Using SIESTA with PBE, the band gap and lattice parameter a were calculated for 6 crystals of space group P6_3mc that contain sulfur, and the results are gathered in the table.

| crystal | band gap (eV) | a (Å) |
|---|---|---|
| CuS | 0.00 | 3.667 |
| Zn2SeS | 1.48 | 3.980 |
| MgS | 3.32 | 4.070 |
| CdPbSeS | 1.17 | 4.203 |
| CdS | 1.21 | 4.204 |
| HgS | 0.00 | 4.258 |

The largest lattice parameter a in the table belongs to HgS (4.258 Å), and the smallest to CuS (3.667 Å). Within this table, the lattice parameter a and the band gap show no clear relation to each other.